The table lists the transverse speed of sound, shear modulus and mean nearest-neighbour distance of 15 crystals of four elements, all calculated with PET-OMAD-S in UPET.

\begin{tabular}{lrrrr}
\hline
crystal & structure & transverse speed of sound (km/s) & shear modulus (GPa) & mean nearest-neighbour distance (Å) \\
\hline
SiGe3Sn2N8 & Cm & 4.63 & 141.6 & 1.95 \\
Hf2TiC2N & P3m1 & 3.98 & 172.9 & 2.22 \\
Hf2WMoSi8 & Cmm2 & 3.43 & 96.3 & 2.63 \\
TaAlSiC & R3m & 3.25 & 83.9 & 2.24 \\
Al5InAs3P3 & Pm & 3.20 & 35.9 & 2.41 \\
Al2GaAs2P & I-4m2 & 3.15 & 38.0 & 2.42 \\
MgZn3W4N8 & C2/m & 3.07 & 106.7 & 2.13 \\
AlGaIn2P4 & P3m1 & 2.91 & 34.6 & 2.41 \\
ZrHfTi2Si4 & Pmmm & 2.60 & 42.7 & 2.68 \\
TiTa2WSi4 & Pmm2 & 2.35 & 54.0 & 2.61 \\
Ga5InSb2As4 & Pm & 2.32 & 29.5 & 2.50 \\
AlInBiAs & R3m & 1.88 & 20.9 & 2.58 \\
CdSn2Se2S & P3m1 & 1.84 & 21.0 & 2.85 \\
BaZnGaPt & R3m & 1.58 & 20.4 & 2.74 \\
Sr2Zn4InTl & R-3m & 1.50 & 15.9 & 3.04 \\
\hline
\end{tabular}

The highest transverse speed of sound in the table, 4.63 km/s, was found for SiGe3Sn2N8. The lowest, 1.50 km/s, was found for Sr2Zn4InTl. Where the transverse speed of sound was higher, the shear modulus was usually higher too.

One counterexample was Al5InAs3P3, whose transverse speed of sound of 3.20 km/s was higher than that of TiTa2WSi4, at 2.35 km/s. Its shear modulus, 35.9 GPa, was nevertheless lower than the 54.0 GPa found for TiTa2WSi4. The 3 crystals that contain nitrogen had a mean transverse speed of sound of 3.89 km/s, the others one of 2.50 km/s.